### Crystals that contain lithium and their densities

The table lists the densities of 9 crystals that contain lithium, calculated with PET-OMat-S in UPET 0.3.1. The mean atomic mass follows from the formula alone and does not come from the calculations.

| crystal | structure | mean atomic mass (u) | density (g/cm³) |
|---|---|---|---|
| LiSc | P4/mmm | 25.9 | 1.92 |
| LiGe | I4_1/amd | 39.8 | 4.10 |
| LiPdSi2 | Cmcm | 42.4 | 4.42 |
| Li2VCo3O8 | R-3m | 26.4 | 4.64 |
| LiScNi2O4 | P4/mmm | 29.2 | 4.72 |
| Li2TaVO6 | P4/m | 34.2 | 5.26 |
| LiNd2AgAs4 | P-4m2 | 87.9 | 6.80 |
| LiAu2H6 | P321 | 45.2 | 7.96 |
| LiPdPt3 | R3m | 139.7 | 15.55 |

The density is highest for LiPdPt3 and lowest for LiSc. A higher mean atomic mass generally goes with a higher density, although not in every case. A departure from this pattern appears for LiGe and Li2VCo3O8. The mean atomic mass is higher for LiGe (39.8 u) than for Li2VCo3O8 (26.4 u), yet the density is lower for LiGe (4.10 g/cm³) than for Li2VCo3O8 (4.64 g/cm³). For LiGe, the volume per atom is 16.1 Å³. For Li2VCo3O8, it is 9.4 Å³. This difference explains why LiGe is the less dense crystal although its atoms are heavier. Density is the mean atomic mass divided by the volume per atom. Another counterexample is LiPdSi2. Although its mean atomic mass (42.4 u) is higher than that of LiScNi2O4 (29.2 u), its density (4.42 g/cm³) is lower than that of LiScNi2O4 (4.72 g/cm³). LiPdSi2 is less dense than LiScNi2O4 despite heavier atoms. Its volume per atom is 15.9 Å³, whereas that of LiScNi2O4 is 10.3 Å³. Density is the ratio of mean atomic mass to volume per atom. The larger volume of LiPdSi2 therefore explains its lower density.